### Crystals of space group Pmmm: formation energy, volume per atom and density

The following values of the formation energy, volume per atom and density refer to 7 crystals of space group Pmmm and were obtained from PBE calculations performed with GPAW 26.7.0. The column giving the mean atomic mass follows from the formula and therefore carries no computational uncertainty.

| crystal | formation energy (eV/atom) | volume per atom (Å³) | density (g/cm³) | mean atomic mass (u) |
|---|---|---|---|---|
| VMnB4 | −0.4743 | 7.7 | 5.3 | 24.85 |
| Al7Co4Pt | −0.3980 | 15.2 | 5.7 | 51.64 |
| HfSn3F10 | −2.6291 | 14.1 | 6.1 | 51.76 |
| HfCrGa4 | −0.0580 | 16.9 | 8.3 | 84.90 |
| Ta5VC6 | −0.6079 | 10.9 | 13.0 | 85.65 |
| Ta3As5 | −0.0674 | 17.3 | 11.0 | 114.68 |
| ReW6Mo | 0.1042 | 16.2 | 17.8 | 173.15 |

At the upper end of the volume per atom values stands Ta3As5, with 17.3 Å³. At the lower end stands VMnB4, with 7.7 Å³. In general, a higher formation energy goes together with a larger volume per atom in this set, although the relation is not strict. VMnB4 and HfSn3F10 illustrate that the relation is not strict: VMnB4 has the higher formation energy of the two (−0.4743 eV/atom against −2.6291 eV/atom), yet the smaller volume per atom (7.7 Å³ against 14.1 Å³). The same departure is seen for ReW6Mo relative to Ta3As5: with 0.1042 eV/atom against −0.0674 eV/atom, ReW6Mo has the higher formation energy, and yet its volume per atom (16.2 Å³) is smaller than that of Ta3As5 (17.3 Å³).

PBE usually gives volumes slightly larger than measured ones, and hence densities that are slightly too low.